Calculated band gaps for crystals that contain hafnium

For 10 crystals that contain hafnium, the band gaps were calculated with PBE using GPAW 26.7.0 with local orbitals. The results are collected in the following table. The mean atomic mass is obtained from the formula of each compound and is therefore not an outcome of the calculations.

\begin{tabular}{lrrr}
\hline
crystal & structure & band gap (eV) & mean atomic mass (u) \\
\hline
HfO2 & P2\_1/c & 3.90 & 70 \\
HfO2 & rutile & 3.76 & 70 \\
HfZnO3 & R3c & 3.36 & 58 \\
HfSi2SnO8 & Imm2 & 2.47 & 40 \\
HfTi2Si3C6 & Cm & 1.18 & 36 \\
HfAg4SnPb2Se8 & C2 & 0.68 & 111 \\
HfS2 & P4\_2/nmc & 0.64 & 81 \\
HfSn2 & P6\_222 & 0.00 & 139 \\
ZrHfN2 & P4/mmm & 0.00 & 74 \\
HfGeSn2Sb4 & Cm & 0.00 & 122 \\
\hline
\end{tabular}

Crystals with a larger band gap tend to have a lower mean atomic mass, although the relation is not strict. The trend does not hold for all pairs. The band gap of HfO2 (P2_1/c) is larger than that of HfTi2Si3C6 (3.90 eV against 1.18 eV), but its mean atomic mass is higher (70 u against 36 u). Averaged over the 4 crystals that contain oxygen, the band gap is 3.37 eV. The average for the other crystals is 0.42 eV. Calculations of this kind do not show whether all of these crystals can be made. Some of them exist only on paper.